### Table of maximum gap near the Fermi level and defect formation energy for point defects in crystals that contain tantalum

The table listed the maximum gap near the Fermi level and defect formation energy of 15 point defects in crystals that contain tantalum, calculated with PBE in Quantum ESPRESSO.

```json
[
  {"crystal": "KTaO3", "crystal structure": "cubic perovskite", "defect": "Ta vacancy, cell of 34 atoms", "max. gap near the Fermi level (eV)": 2.79, "defect formation energy (eV)": 17.8},
  {"crystal": "Sr2Ta2O7", "crystal structure": "Fd-3m", "defect": "Sr vacancy, cell of 43 atoms", "max. gap near the Fermi level (eV)": 2.48, "defect formation energy (eV)": 7.8},
  {"crystal": "Li2TaNbO6", "crystal structure": "Amm2", "defect": "O vacancy (next to 2 Li and 1 Ta), cell of 29 atoms", "max. gap near the Fermi level (eV)": 2.33, "defect formation energy (eV)": 5.4},
  {"crystal": "YTaO4", "crystal structure": "P2/c", "defect": "O vacancy (4-fold site), cell of 23 atoms", "max. gap near the Fermi level (eV)": 2.30, "defect formation energy (eV)": 5.9},
  {"crystal": "Ba2ScTaO6", "crystal structure": "Pmm2", "defect": "H interstitial, cell of 31 atoms", "max. gap near the Fermi level (eV)": 1.82, "defect formation energy (eV)": 0.9},
  {"crystal": "LuTaSi2O8", "crystal structure": "I-4", "defect": "O vacancy (site 1 of 2), cell of 23 atoms", "max. gap near the Fermi level (eV)": 1.77, "defect formation energy (eV)": 5.3},
  {"crystal": "K2TaNbO6", "crystal structure": "Fm-3m", "defect": "K interstitial, cell of 31 atoms", "max. gap near the Fermi level (eV)": 1.64, "defect formation energy (eV)": 5.2},
  {"crystal": "TaCu3Se4", "crystal structure": "P-43m", "defect": "Se vacancy, cell of 31 atoms", "max. gap near the Fermi level (eV)": 1.33, "defect formation energy (eV)": 3.6},
  {"crystal": "Ba2TaBiO6", "crystal structure": "I4/m", "defect": "O vacancy (5-fold site), cell of 29 atoms", "max. gap near the Fermi level (eV)": 1.17, "defect formation energy (eV)": 4.6},
  {"crystal": "TaNbAl2Pb4O12", "crystal structure": "I4/mmm", "defect": "Al interstitial, cell of 41 atoms", "max. gap near the Fermi level (eV)": 1.13, "defect formation energy (eV)": 2.3},
  {"crystal": "TaNbO5", "crystal structure": "Pmm2", "defect": "O interstitial, cell of 29 atoms", "max. gap near the Fermi level (eV)": 1.07, "defect formation energy (eV)": 3.2},
  {"crystal": "TiTaGaO6", "crystal structure": "P4_2nm", "defect": "O vacancy (site 2 of 3), cell of 35 atoms", "max. gap near the Fermi level (eV)": 1.02, "defect formation energy (eV)": 4.7},
  {"crystal": "TaNO", "crystal structure": "P2_1/c", "defect": "N vacancy, cell of 23 atoms", "max. gap near the Fermi level (eV)": 1.00, "defect formation energy (eV)": 2.7},
  {"crystal": "TaAgO3", "crystal structure": "R-3c", "defect": "Ta-on-Ag antisite, cell of 30 atoms", "max. gap near the Fermi level (eV)": 0.87, "defect formation energy (eV)": 0.5},
  {"crystal": "NaLiTa2O4", "crystal structure": "P-3m1", "defect": "Na-on-Ta antisite, −0.8% biaxial strain in the (0001) plane, cell of 32 atoms", "max. gap near the Fermi level (eV)": 0.62, "defect formation energy (eV)": 2.8}
]
```

The crystals with the higher defect formation energy generally also had the larger maximum gap near the Fermi level. An exception was the O vacancy in TiTaGaO6: its defect formation energy of 4.7 eV was higher than the 0.9 eV of the H interstitial in Ba2ScTaO6, yet its maximum gap near the Fermi level, 1.02 eV, was smaller than that of the H interstitial in Ba2ScTaO6, 1.82 eV. Each defect was neutral, and its energy was referred to atoms exchanged with the pure elements.